Calculated mean nearest-neighbour distance and density of crystals that contain tin

For 10 crystals that contain tin, the table gives the mean nearest-neighbour distance and density as obtained from LDA calculations carried out with VASP. The column with the mean atomic mass is taken from the formula of each crystal rather than computed.

\begin{tabular}{lrrrr}
\hline
crystal & structure & mean nearest-neighbour distance (Å) & mean atomic mass (u) & density (g/cm³) \\
\hline
Si5SnC6 & P3m1 & 1.8897 & 28 & 4.142 \\
Ga2CdSnO6 & P-6m2 & 2.0038 & 47 & 6.301 \\
Si3Sn & R3m & 2.4023 & 51 & 3.645 \\
SiSn3C4 & P-43m & 2.0072 & 54 & 6.374 \\
ZrVSnC & P3m1 & 2.1562 & 68 & 6.150 \\
Sn2SeS3 & P3m1 & 2.5921 & 69 & 5.049 \\
GeSnSe4 & P2\_1/c & 2.5607 & 85 & 5.637 \\
Ni5CuSn6 & P-3m1 & 2.5227 & 89 & 8.960 \\
SnPbP2 & P-6m2 & 2.6980 & 97 & 6.163 \\
SnPbTeSe & P4/mmm & 3.0742 & 133 & 7.531 \\
\hline
\end{tabular}

Of the crystals listed, SnPbTeSe has the largest mean nearest-neighbour distance, 3.0742 Å, and Si5SnC6 the smallest, 1.8897 Å. Crystals with a larger mean nearest-neighbour distance tend to have a higher mean atomic mass as well, although the trend is not without exceptions. Sn2SeS3 and Ni5CuSn6 go against this trend. Sn2SeS3 has the larger mean nearest-neighbour distance of the two (2.5921 Å against 2.5227 Å), yet its mean atomic mass, 69 u, is lower than that of Ni5CuSn6, 89 u. A calculation of this kind does not establish that a crystal can be made, and some of the crystals considered here exist only on paper.